**Data set: minimum direct gap and effective electron mass of crystals that contain niobium**

Each row of the table corresponds to one of 8 crystals that contain niobium and gives its minimum direct gap and effective electron mass. The values were calculated with PBE+rVV10L using VASP. The geometries come from an earlier relaxation with PBEsol and were kept as they were for the present calculations.

| crystal | structure | minimum direct gap (eV) | electron mass (mₑ) |
|---|---|---|---|
| YNbPb2O6 | Fm-3m | 2.3 | 0.28 |
| Y2TaNbO8 | C2 | 3.9 | 3.25 |
| LaNbPb2O6 | Fm-3m | 1.6 | 0.28 |
| ScNbPb2O6 | Fm-3m | 2.6 | 0.27 |
| NbAlO4 | Pmn2_1 | 2.5 | 1.26 |
| NbBiO4 | Cmmm | 1.3 | 0.51 |
| LuNbPb2O6 | Fm-3m | 2.4 | 0.27 |
| Sr3ScNbO7 | I4mm | 0.6 | 0.43 |

Taken together, the 4 crystals in the table that contain lead reach a mean effective electron mass of 0.28 mₑ, while the others average 1.36 mₑ. In this table, the effective electron mass and the minimum direct gap show no clear relation to each other.

Calculations of this kind do not show whether all of these crystals can actually be made, and some of them exist only on paper.